## Crystals that contain oxygen: density, minimum direct gap, volume per atom and formation energy

Calculated density, minimum direct gap, volume per atom and formation energy of 7 crystals that contain oxygen. Method LDA, program CP2K 2026.2.

| crystal | structure | density (g/cm³) | minimum direct gap (eV) | volume per atom (Å³) | formation energy (eV/atom) |
|---|---|---|---|---|---|
| GaIn3Cu4O8 | C2/m | 6.5 | 0.5 | 12.767 | −1.334 |
| ZrMn2SnO6 | R3 | 6.1 | 1.2 | 11.405 | −2.287 |
| ScInSiSnO7 | P1 | 5.0 | 3.0 | 12.622 | −2.573 |
| YScAl2O6 | P-3m1 | 4.4 | 4.4 | 10.676 | −3.602 |
| Na2TiMoO6 | R3 | 4.4 | 1.8 | 10.850 | −2.590 |
| Na3SeO4F | I4/mcm | 3.5 | 3.6 | 12.144 | −1.707 |
| Si2CO6 | C2 | 3.1 | 7.4 | 9.854 | −2.394 |

Mostly, a crystal with a larger minimum direct gap has a lower density. An exception is ScInSiSnO7: its minimum direct gap is larger than that of Na2TiMoO6 (3.0 eV against 1.8 eV), yet its density is higher (5.0 g/cm³ against 4.4 g/cm³). Of all entries, Si2CO6 has the largest minimum direct gap and GaIn3Cu4O8 the smallest minimum direct gap, with 7.4 eV and 0.5 eV.